## Calculated mean nearest-neighbour distance and density of crystals that contain titanium

For 10 crystals that contain titanium we tabulate the mean nearest-neighbour distance and density. These are computed results, obtained with PET-OMat-S using UPET 0.3.1. Unlike the other columns, the mean atomic mass is fixed by the formula and was not computed.

```
crystal      structure  mean nearest-neighbour distance (Å)  mean atomic mass (u)  density (g/cm³)
TiMoSi2Ge2          C2                                2.562                    58             6.49
Ti3NbN4          Pm-3m                                2.157                    37             6.05
Ti4Si3Ge          Cmmm                                2.629                    44             4.80
Ti6Si2C          P-62m                                2.478                    39             4.60
Ti3Pt3Si2Ge      P-62m                                2.509                    95            10.25
TiCoMo            Ima2                                2.499                    68             7.92
TiTaVN3           Imm2                                2.108                    54             9.05
TiTa              P3m1                                2.900                   114            10.53
TiV3O8            Imm2                                1.927                    27             4.37
HfTiO4           P-4m2                                1.983                    48             7.50
```

As a general trend, a crystal with a higher mean atomic mass tends to have a higher density too. The trend does not hold for TiMoSi2Ge2 and TiTaVN3. Although the mean atomic mass of TiMoSi2Ge2 is higher (58 u against 54 u), its density of 6.49 g/cm³ is lower than the 9.05 g/cm³ of TiTaVN3. Why is TiMoSi2Ge2 less dense than TiTaVN3 when its atoms are heavier? Because each atom occupies more space, 14.727 Å³ against 9.835 Å³. As density is mean atomic mass over volume per atom, that settles it. The highest density in the table belongs to TiTa, at 10.53 g/cm³, and the lowest to TiV3O8, at 4.37 g/cm³.